For 10 crystals that contain titanium, the density and volume per atom were calculated with PBEsol in VASP 6.6.1. The results are listed in the table below. The mean atomic masses are determined by the formulas, not by the calculations.

| crystal | mean atomic mass (u) | density (g/cm³) | volume per atom (Å³) |
|---|---|---|---|
| Ti2Cr2CuAgS8 (Imm2) | 44.83 | 4.239 | 17.559 |
| Ti2AlO4 (spinel) | 26.67 | 4.386 | 10.098 |
| TiVSi4 (P2_1/m) | 35.19 | 4.389 | 13.313 |
| ZrTi3O8 (P2) | 30.23 | 4.696 | 10.691 |
| TiAl2Co3 (P4/mmm) | 46.44 | 6.564 | 11.748 |
| Ti3TaSi3Ge (Pm) | 60.18 | 6.710 | 14.892 |
| Ti3AuC (Pm-3m) | 70.52 | 8.285 | 14.133 |
| TiBiO3 (R-3c) | 60.97 | 8.502 | 11.907 |
| HfTi (Cm) | 113.18 | 9.811 | 19.157 |
| TiAlW4 (Cmme) | 135.03 | 14.429 | 15.540 |

The volume per atom is largest for HfTi (19.157 Å³) and smallest for Ti2AlO4 (10.098 Å³). In most of the table, where the mean atomic mass is higher, the volume per atom is larger as well. Ti3AuC and Ti2Cr2CuAgS8 run against this tendency. Although the mean atomic mass of Ti3AuC is higher, 70.52 u as against 44.83 u, its volume per atom (14.133 Å³) is smaller than that of Ti2Cr2CuAgS8 (17.559 Å³). The 3 crystals that contain oxygen have a mean volume per atom of 10.899 Å³. For the others the mean is 15.192 Å³.